## Table of work function and density of states near the Fermi level for films with (100) faces that contain carbon

The table lists the work function and density of states near the Fermi level of 16 films with (100) faces that contain carbon, calculated with PBE in CP2K. The atomic positions and cell shapes come from an earlier relaxation with PBEsol.

```
crystal          crystal structure                   film  work function (eV)  DOS within 0.2 eV of the Fermi level (states/eV per atom)
Si3GeC2(100)                  Imm2                  4.7 Å               5.257                                                      0.554
Si5C(100)                     Imm2                  5.3 Å               5.091                                                      0.550
Si4GeC(100)                   Imm2                  5.4 Å               4.829                                                      0.520
W5Si5Ge3C2(100)                  –  8 Å, C at the surface               4.763                                                      0.492
TaMoSi2GeC(100)                  –  8 Å, C at the surface               4.624                                                      0.510
Ta2VC3(100)                   Immm                  9.2 Å               4.231                                                      0.475
Ta2Nb3WC6(100)                C2/m                  9.4 Å               4.168                                                      0.387
TaNbC2(100)                   C2/m                  6.3 Å               4.125                                                      0.420
Hf2SiC(100)                 Pmn2_1                  6.4 Å               4.124                                                      0.373
LuNi2B2C(100)               I4/mmm                  5.1 Å               4.105                                                      0.522
Hf2Mo2CN(100)                 Cmmm                  3.5 Å               3.925                                                      0.836
NbW2CN2(100)                    C2                  6.1 Å               3.474                                                      0.477
ZrHfC2(100)                 P4/nmm                  9.8 Å               3.428                                                      0.349
Ti2BC(100)                  P2_1/m                 13.1 Å               3.121                                                      0.293
CaCO(100)                     I4mm                  3.6 Å               3.014                                                      0.312
Zr5C2N3(100)                  C2/m                 14.6 Å               2.607                                                      0.250
```

The work function is largest for Si3GeC2(100) and smallest for Zr5C2N3(100), at 5.257 eV and 2.607 eV respectively. Crystals with a higher density of states near the Fermi level tend to have a larger work function. An exception is Hf2Mo2CN(100): its density of states near the Fermi level is higher than that of W5Si5Ge3C2(100) (0.836 states/eV per atom against 0.492 states/eV per atom), yet its work function is smaller (3.925 eV against 4.763 eV). A further exception is LuNi2B2C(100). Its density of states near the Fermi level of 0.522 states/eV per atom is higher than the 0.475 states/eV per atom of Ta2VC3(100), yet its work function of 4.105 eV is smaller than the 4.231 eV of Ta2VC3(100). Averaged over the 6 crystals that contain silicon, the work function is 4.781 eV. The average over the others is 3.620 eV.